This table lists the mean nearest-neighbour distance, density, elastic constant C44 and elastic constant C13 of 9 crystals that contain boron. All values were calculated with PBEsol in VASP.

| crystal | structure | mean nearest-neighbour distance (Å) | density (g/cm³) | C44 (GPa) | C13 (GPa) |
|---|---|---|---|---|---|
| WMoB2 | I-4m2 | 2.09 | 12.23 | 233.27 | 219.5 |
| MoB | I4_1/amd | 2.08 | 8.71 | 227.17 | 197.4 |
| CrB3 | R-3m | 1.83 | 4.51 | 238.20 | 194.7 |
| MoB3 | R-3m | 1.87 | 5.89 | 257.68 | 166.8 |
| YCo3B2 | P6/mmm | 2.19 | 7.56 | 142.36 | 166.5 |
| TiBN2Cl | I-4m2 | 1.74 | 3.43 | 11.29 | 96.9 |
| LaVBN | P4/nmm | 1.96 | 6.46 | 62.54 | 82.0 |
| InBAsN | R3m | 1.83 | 6.01 | 44.58 | 54.2 |
| Sr2BIN2 | R-3m | 2.09 | 4.14 | 10.36 | 28.2 |

Which crystal has the highest elastic constant C44? It is MoB3, at 257.68 GPa. The lowest belongs to Sr2BIN2, at 10.36 GPa. Now compare elastic constant C44 and elastic constant C13. Crystals with a higher elastic constant C44 mostly have a higher elastic constant C13 as well. This is a tendency, not a strict rule. Here is a case that breaks the rule. MoB3 has an elastic constant C44 of 257.68 GPa, WMoB2 one of 233.27 GPa. So the elastic constant C44 is higher for MoB3. Its elastic constant C13 is 166.8 GPa, though, and that is lower than 219.5 GPa for WMoB2. Split the table in two. The 4 crystals that contain nitrogen have a mean elastic constant C44 of 32.19 GPa. The others have a mean of 219.74 GPa.

Not all of these crystals may be possible to make. Calculations of this kind do not show it, and some exist only on paper.